Here are the densities of states near the Fermi level of 9 crystals that contain oxygen, as obtained from r2SCAN calculations with VASP. These runs start from structures that had already been relaxed with PBE+D3(BJ). The mean atomic mass follows from the formula alone and was not computed.

| crystal | structure | DOS within 0.2 eV of the Fermi level (states/eV per atom) | mean atomic mass (u) |
|---|---|---|---|
| MoSO | P4/nmm | 0.54 | 48.00 |
| TaNbO4 | Cm | 0.51 | 56.31 |
| HgBiO2 | P2_1/m | 0.09 | 110.39 |
| CuBiO2 | P4mm | 0.18 | 76.13 |
| IrWO4 | P-6m2 | 0.94 | 73.34 |
| AuO2 | Cmcm | 0.74 | 76.32 |
| AuO2 | fluorite | 0.80 | 76.32 |
| P2CO5 | Imm2 | 0.17 | 19.24 |
| SnSO | P4/nmm | 0.38 | 55.59 |

For this set, knowing the density of states near the Fermi level tells you little about the mean atomic mass. The density of states near the Fermi level ranges from 0.09 states/eV per atom for HgBiO2 up to 0.94 states/eV per atom for IrWO4.